### Table of density, formation energy and mean nearest-neighbour distance for crystals of space group R-3m

The table below lists density, formation energy and mean nearest-neighbour distance for 13 crystals of space group R-3m, calculated with WC in SIESTA 5.4.2.

```
crystal	density (g/cm³)	formation energy (eV/atom)	mean nearest-neighbour distance (Å)
CuPTe2	6.80	0.15	2.7536
Co3Ge2Se2	7.76	-0.07	2.3743
Zr2V3Mn	6.95	-0.12	2.6237
V2AlC	4.84	-0.50	2.1966
Cd2SeS	6.60	-0.56	2.7451
HfSn3S8	4.69	-0.74	2.5707
BaPbBr6	5.09	-1.30	2.8644
BaPbCl6	4.10	-1.48	2.6859
Cs2LiLuCl6	3.90	-2.31	2.7692
Rb4LiF5	3.81	-2.76	2.6576
BaPbF6	6.02	-2.77	2.1958
KLaO2	4.77	-2.81	2.5489
K4LiF5	2.58	-2.81	2.5297
```

BaPbF6 and K4LiF5 are almost equal in formation energy, at -2.77 eV/atom and -2.81 eV/atom, but clearly apart in density, at 6.02 g/cm³ and 2.58 g/cm³. Crystals with a higher formation energy tend to have a higher density as well, though not in every case. HfSn3S8 and BaPbF6 go against this tendency. HfSn3S8 has the higher formation energy (-0.74 eV/atom against -2.77 eV/atom), yet its density is lower (4.69 g/cm³ against 6.02 g/cm³). Taking the 3 crystals that contain fluorine separately, their mean formation energy comes to -2.78 eV/atom, while the others average -0.97 eV/atom.